## Point defects in crystals that contain aluminium: calculated distance to the site's neighbours and change in volume per atom

Below are 13 point defects in crystals that contain aluminium. For each one, VASP calculations at the PBEsol level give the distance to the site's neighbours and change in volume per atom shown.

| crystal | crystal structure | defect | mean distance to neighbours (Å) | change in volume (%) |
|---|---|---|---|---|
| AlBiO3 | R3c | 12.5% Hf | 2.157 | −1.414 |
| GaAlN2 | P3m1 | 4.17% Si | 2.249 | 3.187 |
| AlGa3In2P6 | Cm | 8.33% Si | 2.416 | 0.655 |
| AlGa3In2As6 | P3m1 | 16.7% Si | 2.429 | −0.249 |
| AlIn2P3 | P3m1 | Hf-doped, cell of 24 atoms | 2.486 | −0.148 |
| TaAlFe2 | Heusler | Co-doped, cell of 32 atoms | 2.539 | 0.087 |
| AlInSbAs | Pmm2 | Si-doped, cell of 32 atoms | 2.550 | 0.179 |
| Al2In5Sb2As5 | R3m | 25% Si | 2.553 | −0.038 |
| Al3GaSb4 | R3m | 16.7% Zn | 2.630 | −0.906 |
| Al4Ni3Pt | R3 | 25% Ga | 2.687 | 0.215 |
| AlIn2Sb3 | P3m1 | 25% Ge | 2.692 | −1.717 |
| AlAg | Pm | 6.25% Zn, +1.5% biaxial strain in the (001) plane | 2.841 | 0.484 |
| Ti4AlN3 | P6_3/mmc | 25% Ga | 2.862 | −0.262 |

Ti4AlN3 with 25% Ga has the largest distance to the site's neighbours in the table, 2.862 Å, and AlBiO3 with 12.5% Hf has the smallest, 2.157 Å. If you sort by change in volume per atom, the distances to the site's neighbours come out with no clear pattern.